# A table of band gap and ionisation energy for films that contain nitrogen

Below are the band gap and ionisation energy of 13 films that contain nitrogen. They come from LDA calculations in VASP. We used structures relaxed with PBE.

| crystal | crystal structure | film | band gap (eV) | ionisation energy (eV) |
|---|---|---|---|---|
| YScAlN3(100) | C2/m | 14.4 Å | 0.9 | 3.6 |
| Sc2AlN3(001) | Immm | 18.5 Å | 0.6 | 3.7 |
| Y2ScInN4(100) | I-4m2 | 7.2 Å | 1.0 | 4.0 |
| Sc4InN5(001) | I4/m | 4.5 Å | 1.4 | 4.3 |
| MgSiN2(100) | Pna2_1 | 13.3 Å | 2.2 | 5.1 |
| InAlN2(010) | Pmc2_1 | 17.4 Å | 0.9 | 5.4 |
| ZnSiN2(11-20) | P3m1 | 9.2 Å | 1.0 | 5.5 |
| AlN(10-10) | wurtzite | 8.1 Å | 2.5 | 5.9 |
| GaAlN2(11-20) | P3m1 | 7.9 Å | 2.0 | 6.0 |
| GaN(110) | zinc blende | 9.7 Å | 1.4 | 6.1 |
| Si3N4(0001) | P6_3/m | 5.9 Å | 2.2 | 6.4 |
| Ge2N2O(010) | Cmc2_1 | 5.8 Å | 1.4 | 6.7 |
| BN(110) | zinc blende | 7.7 Å | 2.3 | 6.9 |

A trend links the two properties. When the ionisation energy is higher, the band gap is usually larger as well. Compare Ge2N2O(010) with AlN(10-10). The ionisation energy of Ge2N2O(010) is higher, at 6.7 eV against 5.9 eV. But its band gap is smaller, at 1.4 eV against 2.5 eV. The band gap is largest for AlN(10-10), at 2.5 eV, and smallest for Sc2AlN3(001), at 0.6 eV. The 4 crystals that contain scandium have a mean band gap of 1.0 eV. The others have a mean of 1.8 eV.